**Crystals that contain oxygen: basal-plane Drude plasma energy, mean nearest-neighbour distance and basal-plane product of resistivity and mean free path**

I ran PBEsol calculations in the unnamed plane-wave code for 11 crystals that contain oxygen, and the table gives the resulting basal-plane Drude plasma energy, mean nearest-neighbour distance and basal-plane product of resistivity and mean free path.

\begin{tabular}{lrrr}
\hline
crystal & basal-plane Drude plasma energy (eV) & mean nearest-neighbour distance (Å) & basal-plane product of resistivity and mean free path (×10⁻¹⁶ Ω m²) \\
\hline
CaGaO (P4/nmm) & 7.283 & 2.404 & 10.658 \\
HfTiCO (P4/mmm) & 6.881 & 2.191 & 7.566 \\
ZrHfCO (P4/mmm) & 6.826 & 2.279 & 8.722 \\
SrAgO2 (P4/mmm) & 5.519 & 2.230 & 14.275 \\
CaCuO2 (P4/mmm) & 5.315 & 2.050 & 12.271 \\
SrCuO2 (P4/mmm) & 5.045 & 2.104 & 13.503 \\
CaPtO2 (R-3m) & 4.420 & 1.990 & 10.341 \\
IrO2 (rutile) & 4.237 & 1.953 & 10.744 \\
Hf2CO (R3m) & 3.669 & 2.098 & 18.589 \\
TiO (P-62m) & 2.010 & 1.998 & 45.918 \\
CsO2 (I4/mmm) & 1.450 & 1.852 & 22.964 \\
\hline
\end{tabular}

As a rule, though not without exceptions, a larger mean nearest-neighbour distance goes together with a higher basal-plane Drude plasma energy in this table. An exception is Hf2CO: its mean nearest-neighbour distance (2.098 Å) is larger than that of CaPtO2 (1.990 Å), yet its basal-plane Drude plasma energy (3.669 eV) is lower than that of CaPtO2 (4.420 eV). The same departure from the tendency appears for TiO and IrO2. Although TiO has the larger mean nearest-neighbour distance of the two (1.998 Å versus 1.953 Å), its basal-plane Drude plasma energy is lower: 2.010 eV against 4.237 eV.